Computed values of work function and mean nearest-neighbour distance for films that contain gallium

The following table contains work function and mean nearest-neighbour distance for 8 films that contain gallium. The values were calculated with VASP 6.6.1 at the PBE level.

| crystal | crystal structure | film | work function (eV) | mean nearest-neighbour distance (Å) |
|---|---|---|---|---|
| AlGa2Co3(110) | – | 12 Å, Al at the surface | 4.864 | 2.454 |
| GaBP2(100) | P-4m2 | 12.3 Å | 4.777 | 2.114 |
| YSc2Ga2InN6(010) | – | 7 Å, Ga at the surface | 4.756 | 2.228 |
| GaAlP2(0001) | – | 13 Å, Al at the surface | 4.374 | 2.346 |
| Ga2Cu5Au3(110) | – | 10 Å, Ga at the surface | 4.360 | 2.691 |
| Ti3Al2Ga(001) | P2/m | 6.9 Å | 4.328 | 2.771 |
| GaInSb2(010) | Cm | 11.6 Å | 4.316 | 2.918 |
| HfGa(11-20) | WC type | 10.9 Å | 3.245 | 2.863 |

Of all entries, the work function is largest for AlGa2Co3(110) (4.864 eV) and smallest for HfGa(11-20) (3.245 eV). Crystals with a larger work function tend to have a smaller mean nearest-neighbour distance. This tendency is not followed by AlGa2Co3(110) and YSc2Ga2InN6(010). Although AlGa2Co3(110) has the larger work function (4.864 eV against 4.756 eV), its mean nearest-neighbour distance is larger (2.454 Å against 2.228 Å). Although GaAlP2(0001) and GaInSb2(010) have almost equal work functions, 4.374 eV and 4.316 eV, their mean nearest-neighbour distances are clearly different, at 2.346 Å and 2.918 Å.